**Poisson's ratio and Debye temperature for crystals that contain copper**

For 9 crystals that contain copper, UPET calculations at the PET-MAD-S 1.6 level give the Poisson's ratio and Debye temperature shown below.

| crystal | structure | Poisson's ratio | elastic Debye temperature (K) |
|---|---|---|---|
| Li2AlCuN2 | Pmn2_1 | 0.24 | 691.0 |
| GaCuO2 | R-3m | 0.32 | 494.5 |
| GaInCu2Se4 | I-42m | 0.33 | 243.6 |
| Nb4Cu3 | P6/mmm | 0.33 | 372.5 |
| Cu2HgSiSeS3 | Cm | 0.33 | 270.8 |
| AlCu2Ag | Imm2 | 0.34 | 329.4 |
| Cu2GeS3 | Cm | 0.35 | 299.2 |
| BaCuTe2 | P4/nmm | 0.36 | 151.5 |
| ScCuSeS | Pmm2 | 0.41 | 212.5 |

The Debye temperature is mostly lower where the Poisson's ratio is higher. AlCu2Ag and GaInCu2Se4 break the pattern. The Poisson's ratio of AlCu2Ag is higher (0.34 against 0.33), but its Debye temperature is higher (329.4 K against 243.6 K).

For the 3 crystals that contain sulfur, the mean Poisson's ratio comes to 0.36. The remaining crystals give 0.32. The Poisson's ratio is highest for ScCuSeS, at 0.41, and lowest for Li2AlCuN2, at 0.24.